For 12 crystals that contain chlorine, the density and band gap were calculated with PBEsol in VASP. The values are collected in the following table. Calculations of this kind do not show whether all of these crystals can be made, and some of them exist only on paper.

```json
[
  {"crystal": "Na3BrCl2 (I4/mmm)", "density (g/cm³)": 2.61, "band gap (eV)": 4.562},
  {"crystal": "Ca4CCl4 (I4/mmm)", "density (g/cm³)": 2.74, "band gap (eV)": 0.712},
  {"crystal": "ZnCl2 (Pna2_1)", "density (g/cm³)": 2.98, "band gap (eV)": 4.011},
  {"crystal": "Rb2CuAsCl6 (P-3m1)", "density (g/cm³)": 3.41, "band gap (eV)": 1.462},
  {"crystal": "Cs2NaInCl6 (Fm-3m)", "density (g/cm³)": 3.54, "band gap (eV)": 3.090},
  {"crystal": "BaCl2 (fluorite)", "density (g/cm³)": 3.61, "band gap (eV)": 5.457},
  {"crystal": "Cs3P2Br4Cl5 (P1)", "density (g/cm³)": 3.73, "band gap (eV)": 1.722},
  {"crystal": "CsSr2AsCl2 (P-6m2)", "density (g/cm³)": 3.78, "band gap (eV)": 0.475},
  {"crystal": "Cs2AgSbCl6 (P4/mmm)", "density (g/cm³)": 3.96, "band gap (eV)": 0.000},
  {"crystal": "Eu4Cl5F3 (P-43m)", "density (g/cm³)": 5.12, "band gap (eV)": 0.602},
  {"crystal": "AlGaAu6Cl12 (R-3m)", "density (g/cm³)": 6.19, "band gap (eV)": 0.000},
  {"crystal": "Hf2Si2PCl (P4mm)", "density (g/cm³)": 8.03, "band gap (eV)": 0.000}
]
```

The table shows a tendency for the band gap to be smaller in crystals whose density is higher. The trend does not hold for BaCl2 and Ca4CCl4. Although the density of BaCl2 is higher, at 3.61 g/cm³ compared with 2.74 g/cm³, its band gap is larger: 5.457 eV against 0.712 eV.

The density ranges from 2.61 g/cm³ for Na3BrCl2 to 8.03 g/cm³ for Hf2Si2PCl. Cs2NaInCl6 and BaCl2 differ little in density (3.54 g/cm³ and 3.61 g/cm³) but markedly in band gap (3.090 eV and 5.457 eV).